This table gathers calculated minimum direct gaps for 14 crystals that contain silicon. The calculations were done in ABINIT with AM05. We took the crystal structures as relaxed beforehand with PBE. Note for the mean atomic mass: it comes from the formula alone, not from the calculations.

```
crystal,structure,minimum direct gap (eV),mean atomic mass (u)
Si9Pb,I-4,0.99,46
Zr2HfSi3C6,P31m,0.91,43
SiTeO4,Cmmm,0.97,37
CrSi2,P6_422,0.48,36
HfTi2Si3C6,P31m,1.12,36
ZrSiO4,Cmmm,1.34,31
Si2GeN4,P2_1/m,3.61,26
TiSiO4,Cmmm,1.05,23
TiSiO4,F-43m,4.25,23
SiC,P6_3mc,3.05,20
Si3N4,P6_3/m,4.36,20
SiO2,rutile,5.01,20
SiO2,P4_2/mnm,5.02,20
Li6MoSiO8,Pm,2.69,18
```

As a rule of thumb for this table, the mean atomic mass is lower in crystals whose minimum direct gap is larger. Not every pair fits. Si9Pb has a minimum direct gap of 0.99 eV and CrSi2 one of 0.48 eV, so the minimum direct gap of Si9Pb is larger, but the mean atomic mass of Si9Pb is higher: 46 u, compared with 36 u for CrSi2.

TiSiO4 (F-43m) and Li6MoSiO8 are another exception: TiSiO4 (F-43m) has the larger minimum direct gap (4.25 eV against 2.69 eV), yet its mean atomic mass is higher, at 23 u compared with 18 u. SiO2 (P4_2/mnm) has the largest minimum direct gap here, 5.02 eV, while CrSi2 has the smallest minimum direct gap, 0.48 eV.